For 10 crystals of space group C2 I calculated the band gap, mean nearest-neighbour distance and density with PBE, running the calculations in GPAW 26.7.0. The table lists the results.

```json
[
  {"crystal": "In4SeS5", "band gap (eV)": 0.00, "mean nearest-neighbour distance (Å)": 2.5947, "density (g/cm³)": 5.0},
  {"crystal": "ScTaGe2Pb2", "band gap (eV)": 0.00, "mean nearest-neighbour distance (Å)": 2.8527, "density (g/cm³)": 10.3},
  {"crystal": "GeSnPb6C4", "band gap (eV)": 0.00, "mean nearest-neighbour distance (Å)": 2.4328, "density (g/cm³)": 8.5},
  {"crystal": "Al10Ga2C3", "band gap (eV)": 0.00, "mean nearest-neighbour distance (Å)": 2.0863, "density (g/cm³)": 2.5},
  {"crystal": "ZrTiSi3Ge", "band gap (eV)": 0.00, "mean nearest-neighbour distance (Å)": 2.6325, "density (g/cm³)": 5.1},
  {"crystal": "Al4Ga8C3", "band gap (eV)": 0.00, "mean nearest-neighbour distance (Å)": 2.0890, "density (g/cm³)": 3.9},
  {"crystal": "In2TeS2", "band gap (eV)": 0.00, "mean nearest-neighbour distance (Å)": 2.6447, "density (g/cm³)": 5.3},
  {"crystal": "Zn2Ge2As3P", "band gap (eV)": 0.25, "mean nearest-neighbour distance (Å)": 2.4171, "density (g/cm³)": 4.9},
  {"crystal": "TeSe", "band gap (eV)": 0.43, "mean nearest-neighbour distance (Å)": 2.6394, "density (g/cm³)": 5.5},
  {"crystal": "CsRb3Ga4S8", "band gap (eV)": 2.90, "mean nearest-neighbour distance (Å)": 2.6285, "density (g/cm³)": 3.1}
]
```

The mean nearest-neighbour distance ranges from 2.0863 Å for Al10Ga2C3 up to 2.8527 Å for ScTaGe2Pb2. On the whole, a larger mean nearest-neighbour distance goes with a higher density in this table. ZrTiSi3Ge has a larger mean nearest-neighbour distance than GeSnPb6C4 (2.6325 Å against 2.4328 Å), yet its density is lower (5.1 g/cm³ against 8.5 g/cm³). Although GeSnPb6C4 (2.4328 Å) and Zn2Ge2As3P (2.4171 Å) are close in mean nearest-neighbour distance, their density differs clearly, with 8.5 g/cm³ for GeSnPb6C4 against 4.9 g/cm³ for Zn2Ge2As3P.